Here we compare 8 crystals of two elements. We calculate their Fermi velocities with rev-vdW-DF2, using Quantum ESPRESSO. The calculations start from crystal structures that PBEsol has already relaxed. The mean atomic mass does not come from the calculations. It follows from the formula.

```json
[
  {"crystal": "W2Mo", "structure": "CdI2 type", "mean Fermi velocity (×10⁵ m/s)": 8.0, "mean atomic mass (u)": 155},
  {"crystal": "RuMo", "structure": "WC type", "mean Fermi velocity (×10⁵ m/s)": 5.2, "mean atomic mass (u)": 99},
  {"crystal": "Al3Ni", "structure": "R-3m", "mean Fermi velocity (×10⁵ m/s)": 6.9, "mean atomic mass (u)": 35},
  {"crystal": "ZrAg", "structure": "R-3m", "mean Fermi velocity (×10⁵ m/s)": 3.8, "mean atomic mass (u)": 100},
  {"crystal": "InP", "structure": "rock salt", "mean Fermi velocity (×10⁵ m/s)": 7.5, "mean atomic mass (u)": 73},
  {"crystal": "TiW2", "structure": "CdI2 type", "mean Fermi velocity (×10⁵ m/s)": 3.8, "mean atomic mass (u)": 139},
  {"crystal": "MgN2", "structure": "I4/mmm", "mean Fermi velocity (×10⁵ m/s)": 4.2, "mean atomic mass (u)": 17},
  {"crystal": "ZrAg", "structure": "P4/nmm", "mean Fermi velocity (×10⁵ m/s)": 5.0, "mean atomic mass (u)": 100}
]
```

Knowing the Fermi velocity of a crystal in this table tells us little about its mean atomic mass.